The table lists the substitution energy, maximum atomic spin moment and maximum gap near the Fermi level of 13 zinc-doped crystals, calculated with PBEsol in GPAW 26.7.0.

```
crystal    crystal structure                                                               defect  substitution energy (eV)  max. spin moment of an atom (μB)  max. gap near the Fermi level (eV)
RbMnSb                P4/nmm  Zn-doped, −1.5% biaxial strain in the (001) plane, cell of 24 atoms                     −0.39                              3.71                               0.319
AlFeBi2O6                 R3                                           Zn-doped, cell of 40 atoms                      0.00                              3.67                               0.443
VCu3Se4                P-43m                                           Zn-doped, cell of 32 atoms                      0.24                              0.52                               0.540
Cu3AgI4                P-43m                                           Zn-doped, cell of 32 atoms                      1.04                              0.27                               0.772
Al2CoO4               spinel                                           Zn-doped, cell of 28 atoms                     −2.10                              2.44                               0.872
In2O3                   R-3c                                           Zn-doped, cell of 30 atoms                      2.53                              0.09                               1.000
Ba2CuClO2               R-3m                                           Zn-doped, cell of 24 atoms                      0.80                              0.08                               1.756
Ga2TeS2               I4_1md                                           Zn-doped, cell of 30 atoms                      0.94                              0.17                               1.882
AlInO3                   R3c                                           Zn-doped, cell of 40 atoms                      2.30                              0.09                               2.246
CsLi2Cl3                Cmcm                                           Zn-doped, cell of 24 atoms                      3.57                              0.33                               3.061
GePbB2O6                 R-3                                           Zn-doped, cell of 40 atoms                      5.10                              0.09                               3.237
BN                         –                                    Zn-doped, sheet, cell of 32 atoms                      6.49                              0.11                               3.642
AlGaCl6                    –                                    Zn-doped, sheet, cell of 32 atoms                      2.13                              0.05                               3.724
```

Zn-doped AlGaCl6 sits at the bottom in maximum atomic spin moment with 0.05 μB. Zn-doped RbMnSb sits at the top with 3.71 μB. In most cases, the maximum atomic spin moment is smaller where the maximum gap near the Fermi level is larger. One case against the trend: for Zn-doped CsLi2Cl3 the maximum gap near the Fermi level is 3.061 eV and the maximum atomic spin moment is 0.33 μB, for Zn-doped In2O3 the maximum gap near the Fermi level is 1.000 eV and the maximum atomic spin moment is 0.09 μB. The larger maximum gap near the Fermi level here comes with the larger maximum atomic spin moment. Defects are neutral. Energies refer to atoms exchanged with the pure elements.